Mean nearest-neighbour distance and density for crystals that contain zirconium

For 9 crystals that contain zirconium, the mean nearest-neighbour distance and density were calculated in Quantum ESPRESSO with LDA. The results are tabulated here.

```
crystal    structure  mean nearest-neighbour distance (Å)  density (g/cm³)
ZrPCl          P-4m2                                 2.59              4.3
Sc2ZrB6         R-3m                                 2.03              4.7
ZrSO           P2_13                                 2.23              5.2
BaZrAl2O6     P4/mmm                                 1.98              6.2
Zr5Sb3As    P6_3/mcm                                 2.80              8.2
ZrHfO4            Pc                                 2.05              8.5
ZrCrMo2         P2/m                                 2.63              9.2
Zr5Hf3N8       P-6m2                                 2.25             10.0
ZrHf3N4         Imm2                                 2.23             12.6
```

Sorting by the density gives no recognizable order in the mean nearest-neighbour distance.